**Films with (100) faces that contain oxygen and their calculated electron affinity, mean nearest-neighbour distance and minimum direct gap**

This table reports calculated electron affinity, mean nearest-neighbour distance and minimum direct gap for 14 films with (100) faces that contain oxygen. The calculations were made with PBEsol in GPAW.

| crystal | crystal structure | film | electron affinity (eV) | mean nearest-neighbour distance (Å) | minimum direct gap (eV) |
|---|---|---|---|---|---|
| RbTlO(100) | P4/nmm | 10.2 Å | 2.8 | 2.2830 | 1.28 |
| BaZnSO(100) | Cmcm | 3.9 Å | 2.2 | 2.1451 | 2.63 |
| BaCaZr2O6(100) | Imm2 | 11.7 Å | 1.7 | 2.1010 | 3.92 |
| SnO2(100) | rutile | 11.9 Å | 6.5 | 2.0390 | 1.54 |
| GeSnO4(100) | Cmmm | 12.9 Å | 7.2 | 1.9125 | 0.82 |
| MgGeO3(100) | C2/m | 5.3 Å | 4.6 | 1.8680 | 1.91 |
| Nb2O5(100) | C2/m | 6.4 Å | 3.9 | 1.8513 | 2.92 |
| HfTiO4(100) | Pmn2_1 | 7.8 Å | 3.5 | 1.8501 | 3.95 |
| TaAlO4(100) | C2/m | 5.8 Å | 3.3 | 1.8466 | 4.42 |
| Al2O3(100) | C2/m | 17.3 Å | 2.6 | 1.7976 | 4.49 |
| GeO2(100) | Pbcn | 4.3 Å | 6.1 | 1.7910 | 2.05 |
| TiSiO4(100) | Cmmm | 9.4 Å | 6.8 | 1.7849 | 0.74 |
| HfSiO4(100) | P-42_1m | 9.0 Å | 3.1 | 1.7527 | 4.36 |
| LaNbSi2O8(100) | I-4m2 | 10.3 Å | 4.4 | 1.7362 | 2.56 |

Of the crystals in the table, Al2O3(100) has the largest minimum direct gap (4.49 eV) and TiSiO4(100) the smallest (0.74 eV). A larger electron affinity usually goes with a smaller minimum direct gap in this table. Compared with RbTlO(100), Nb2O5(100) has a larger electron affinity, 3.9 eV against 2.8 eV. Its minimum direct gap, however, is larger: 2.92 eV for Nb2O5(100) and 1.28 eV for RbTlO(100). TaAlO4(100) and BaZnSO(100) form another exception. In my results the electron affinity of TaAlO4(100) is 3.3 eV and that of BaZnSO(100) is 2.2 eV, making it the larger electron affinity of the two. The minimum direct gap of TaAlO4(100), however, is 4.42 eV, which is larger than the 2.63 eV found for BaZnSO(100). Taking the 3 crystals that contain germanium as a group, I obtain a mean minimum direct gap of 1.59 eV, against 2.98 eV for all other entries.